Using Quantum ESPRESSO 7.5 at the PBEsol level, the basal-plane Drude plasma energy, density, product of resistivity and mean free path and maximum zone-centre phonon frequency without LO shift were obtained for 10 crystals of space group I4/mmm. They are listed below.

```
crystal  basal-plane Drude plasma energy (eV)  density (g/cm³)  resistivity × mean free path (×10⁻¹⁶ Ω m²)  max. phonon at Γ, no LO shift (cm⁻¹)
Nb2W3                                    7.56             15.0                                       7.985                                257.64
Ni2Si                                    5.67              6.7                                       8.791                                415.66
TiTaAl2                                  4.92              7.4                                      10.383                                321.98
TiAl2Mo                                  4.45              5.4                                      10.411                                348.47
AlTc2                                    5.21              9.0                                      10.545                                346.22
YPd2Si2                                  4.60              7.1                                      11.054                                454.87
CaNi2P2                                  4.31              5.3                                      12.115                                382.19
Hf2Pd                                    4.79             13.7                                      12.135                                173.59
Zr2Ag                                    3.96              7.8                                      14.188                                202.93
Hf2Cu                                    3.89             12.9                                      17.131                                162.79
```

There is a general tendency for the product of resistivity and mean free path to decrease as the basal-plane Drude plasma energy increases. Compare Hf2Pd with TiAl2Mo: the basal-plane Drude plasma energy is 4.79 eV and 4.45 eV respectively, so Hf2Pd has the higher basal-plane Drude plasma energy, yet its product of resistivity and mean free path is larger (12.135 ×10⁻¹⁶ Ω m² against 10.411 ×10⁻¹⁶ Ω m²). At 17.131 ×10⁻¹⁶ Ω m², the product of resistivity and mean free path of Hf2Cu is the largest in the table. That of Nb2W3, 7.985 ×10⁻¹⁶ Ω m², is the smallest.